### Data brief: volume per atom and density of crystals that contain oxygen

This brief covers 14 crystals that contain oxygen. Their volume per atom and density were calculated with PET-OMAD-S, run in UPET.

| crystal | volume per atom (Å³) | density (g/cm³) |
|---|---|---|
| SnO2 (P6_422) | 22.5 | 3.7 |
| YTaO4 (Pmma) | 22.0 | 4.2 |
| CuAg3O2 (R-3m) | 16.1 | 7.2 |
| BaSb2O6 (P-31m) | 15.9 | 5.5 |
| RbLaTa2O7 (P4/mmm) | 15.4 | 6.8 |
| PbO2 (rutile) | 14.3 | 9.3 |
| V2ZnO6 (C2) | 13.6 | 3.6 |
| Zr2HfTiO8 (P2) | 13.4 | 5.6 |
| NaLaTa2O6 (P4/mmm) | 12.7 | 8.1 |
| K2TaVO6 (Amm2) | 12.2 | 5.5 |
| Mg2In2CdSiO8 (Cm) | 12.0 | 5.4 |
| ZrHf2NbO8 (Pmm2) | 10.8 | 8.6 |
| Be4TeO7 (F-43m) | 9.4 | 4.1 |
| CO2 (C2) | 9.2 | 2.6 |

Values of volume per atom range from 9.2 Å³ for CO2 to 22.5 Å³ for SnO2. Sorting by volume per atom does not bring the density into any clear order. The density follows from the mean atomic mass in u over the volume per atom in Å³, multiplied by 1.6605 to convert to g/cm³.